For 8 crystals that contain tin, density, volume per atom and band gap were calculated with the unnamed code at the r2SCAN+D3(BJ)+SOC level, and the results are collected below. The column of mean atomic masses follows from each formula and needs no calculation.

```
crystal	structure	density (g/cm³)	volume per atom (Å³)	band gap (eV)	mean atomic mass (u)
PtSn2	Pnnm	10.5	22.828	0.0	144.17
AuSn4	Ccce	9.0	24.844	0.0	134.36
SnO2	P4_2/mnm	7.0	12.002	1.9	50.24
Sn3N4	I-43d	6.7	14.648	0.6	58.88
Ti3Sn	Pmmn	6.2	17.481	0.0	65.58
CdCu2SnSe4	I-42m	5.8	24.120	0.0	84.26
CdCu2SnSe2S2	Fmm2	5.4	22.412	0.2	72.53
CdCu2SnS4	I-42m	4.8	20.832	0.3	60.81
```

Crystals with a higher mean atomic mass mostly have a smaller band gap, though not in every case. The trend does not hold for CdCu2SnSe2S2 and Ti3Sn. Although CdCu2SnSe2S2 has the higher mean atomic mass (72.53 u against 65.58 u), its band gap is larger: 0.2 eV against 0.0 eV.